Data set: maximum zone-centre phonon frequency without LO shift, mean nearest-neighbour distance and band gap of crystals that contain selenium

For each of 10 crystals that contain selenium, the file records the maximum zone-centre phonon frequency without LO shift, mean nearest-neighbour distance and band gap as calculated with PBE using Quantum ESPRESSO 7.5.

| crystal | max. phonon at Γ, no LO shift (cm⁻¹) | mean nearest-neighbour distance (Å) | band gap (eV) |
|---|---|---|---|
| SnPbSe2 (R-3m) | 136.59 | 3.051 | 0.0 |
| ZrSe2 (P4_2/nmc) | 222.89 | 2.698 | 0.5 |
| HfSe2 (I4_1/amd) | 198.52 | 2.655 | 0.2 |
| ZnCd2TeSe2 (P3m1) | 204.59 | 2.615 | 0.5 |
| Hg3SeS2 (P3m1) | 252.03 | 2.612 | 0.0 |
| Al2CdSe4 (spinel) | 354.44 | 2.604 | 1.2 |
| BaCd2SeC (P3m1) | 390.36 | 2.600 | 0.0 |
| Ca2Zn2SeS3 (P3m1) | 333.47 | 2.512 | 1.6 |
| Mg2SeS (P-4m2) | 319.40 | 2.509 | 2.7 |
| MgMnSeS (Pmm2) | 312.61 | 2.476 | 0.9 |

In most cases, the entries with a higher maximum zone-centre phonon frequency without LO shift are those with a smaller mean nearest-neighbour distance. The trend does not hold for Al2CdSe4 and MgMnSeS. Although Al2CdSe4 has the higher maximum zone-centre phonon frequency without LO shift of the two (354.44 cm⁻¹ versus 312.61 cm⁻¹), its mean nearest-neighbour distance of 2.604 Å is larger than that of MgMnSeS (2.476 Å). The same holds for BaCd2SeC compared with Mg2SeS: although the maximum zone-centre phonon frequency without LO shift of BaCd2SeC (390.36 cm⁻¹) is higher than that of Mg2SeS (319.40 cm⁻¹), the mean nearest-neighbour distance of BaCd2SeC is larger, at 2.600 Å against 2.509 Å. BaCd2SeC has the highest maximum zone-centre phonon frequency without LO shift of all entries, at 390.36 cm⁻¹. At the other end is SnPbSe2, with 136.59 cm⁻¹.